Table entries give the formation energy, lattice parameter a and density for 9 crystals of space group Pmn2_1. These values come from r2SCAN+D3(BJ) calculations carried out in GPAW. The mean atomic mass is not a calculated result. It follows directly from the chemical formula.

```
crystal,formation energy (eV/atom),a (Å),mean atomic mass (u),density (g/cm³)
SiAs2C,0.540,3.46,47,4.654
SiP2C,0.378,3.23,26,2.895
WTe2,-0.135,3.50,146,9.381
WMoTe4,-0.221,3.49,132,8.483
WMoTe2Se2,-0.387,3.40,115,8.267
TaIrTe4,-0.438,3.77,147,9.256
NbReTe2S2,-0.607,3.35,100,7.483
W2Se3S,-0.721,3.26,106,8.867
Bi2S2ICl,-0.752,4.09,107,6.299
```

The density ranges from 2.895 g/cm³ for SiP2C to 9.381 g/cm³ for WTe2. Where the density is higher, the mean atomic mass is mostly higher too.

W2Se3S and WMoTe2Se2 run against this tendency. W2Se3S has the higher density (8.867 g/cm³ against 8.267 g/cm³), yet its mean atomic mass is lower (106 u against 115 u). Heavier atoms do not make WMoTe2Se2 denser than W2Se3S. The atoms of WMoTe2Se2 occupy more room, 23.2 Å³ per atom compared with 19.9 Å³. Because density is mean atomic mass over volume per atom, the larger volume leads to the lower density. Averaged over the 5 crystals that contain tellurium, the density is 8.574 g/cm³. The remaining crystals average 5.679 g/cm³.